**Computed elastic constant C13, shear modulus and maximum zone-centre phonon frequency without LO shift of crystals of space group R3**

The table lists elastic constant C13, shear modulus and maximum zone-centre phonon frequency without LO shift for 9 crystals of space group R3, calculated at the SevenNet-0+D3(BJ) level with SevenNet 0.13.0.

| crystal | C13 (GPa) | shear modulus (GPa) | max. phonon at Γ, no LO shift (cm⁻¹) |
|---|---|---|---|
| Al3InO6 | 111.12 | 101.4 | 699 |
| Y2AlGaO6 | 81.22 | 78.6 | 712 |
| AlIn3O6 | 109.02 | 66.2 | 614 |
| LaGa2BiO6 | 77.57 | 65.0 | 660 |
| ScGa2BiO6 | 84.14 | 62.1 | 648 |
| VCr2AlO6 | 157.85 | 60.4 | 631 |
| LaY2ScO6 | 96.18 | 52.0 | 582 |
| AlIn6Sb7 | 34.23 | 11.6 | 281 |
| In6BSb7 | 32.92 | 10.0 | 480 |

Crystals with a higher shear modulus mostly have a higher maximum zone-centre phonon frequency without LO shift as well. AlIn3O6 and ScGa2BiO6 run against this trend. The shear modulus of AlIn3O6 is higher (66.2 GPa against 62.1 GPa), but its maximum zone-centre phonon frequency without LO shift is lower (614 cm⁻¹ against 648 cm⁻¹). Extremes of maximum zone-centre phonon frequency without LO shift: Y2AlGaO6 at 712 cm⁻¹ and AlIn6Sb7 at 281 cm⁻¹.